## Crystals that contain phosphorus: computed densities of states near the Fermi level

For 10 crystals that contain phosphorus, densities of states near the Fermi level were calculated with MS2 in GPAW 26.7.0. The table sums up what came out. The geometries were taken as relaxed with PBEsol, a different method from the one used for these results. The mean atomic mass in the table is not a calculated result. It follows directly from the formula. As usual with this kind of calculation, it is not clear that every crystal here can be made. Some exist only on paper.

| crystal | structure | mean atomic mass (u) | DOS within 0.2 eV of the Fermi level (states/eV per atom) |
|---|---|---|---|
| Nb6AlP | Pm-3 | 76.9 | 1.076 |
| BaFe2SbP | I4mm | 80.4 | 0.574 |
| Ba2P | R-3m | 101.9 | 0.526 |
| In2AsP | R-3m | 83.9 | 0.505 |
| Ni2AsP | P-6m2 | 55.8 | 0.396 |
| AlP3N4 | P-43m | 22.0 | 0.304 |
| AlP | WC type | 29.0 | 0.281 |
| Ba2Hf2P3I3 | P-6m2 | 110.5 | 0.217 |
| TaNbP2 | Pmm2 | 84.0 | 0.165 |
| GaInSbP | P3m1 | 84.3 | 0.130 |

For density of states near the Fermi level, the range runs from 0.130 states/eV per atom for GaInSbP up to 1.076 states/eV per atom for Nb6AlP. Knowing the density of states near the Fermi level of a crystal here tells you little about its mean atomic mass.